**Data on gap between filled and empty levels and outward shift of the neighbours for point defects in crystals that contain germanium**

Calculations with PBE in VASP 6.6.1 give the gap between filled and empty levels and outward shift of the neighbours of 9 point defects in crystals that contain germanium, collected in the table.

| crystal | crystal structure | defect | gap between filled and empty levels (eV) | mean outward shift of neighbours (Å) |
|---|---|---|---|---|
| GeSb2Te4 | – | Te vacancy (next to 3 Ge and 3 Sb), sheet, cell of 27 atoms | 0.28 | -0.054 |
| Si6Ge7Sn | R3m | Ge vacancy (site 7 of 7), cell of 41 atoms | 0.00 | -0.620 |
| Si4GeC3 | I-42m | C-on-Si antisite, cell of 32 atoms | 0.02 | -0.236 |
| Si3Ge2SnN8 | Pm | N vacancy (site 8 of 8), cell of 27 atoms | 0.00 | 0.017 |
| SiGeSn2O8 | Cmmm | O vacancy (next to 1 Si), cell of 23 atoms | 1.34 | 0.160 |
| SiGe2Sn | P3m1 | Sn vacancy (site 3 of 3), cell of 35 atoms | 0.00 | -0.445 |
| GeSb4Te4 | P-3m1 | Sb-on-Ge antisite, cell of 36 atoms | 0.00 | 0.076 |
| Si2GeN4 | R3m | N vacancy (site 3 of 4), cell of 27 atoms | 0.00 | 0.048 |
| Si5GeC6 | P3m1 | C-on-Ge antisite, cell of 48 atoms | 1.71 | -0.266 |

The data give no clear link between the outward shift of the neighbours and the gap between filled and empty levels. With 0.160 Å, the O vacancy in SiGeSn2O8 shows the largest outward shift of the neighbours. The Ge vacancy in Si6Ge7Sn shows the smallest, with -0.620 Å.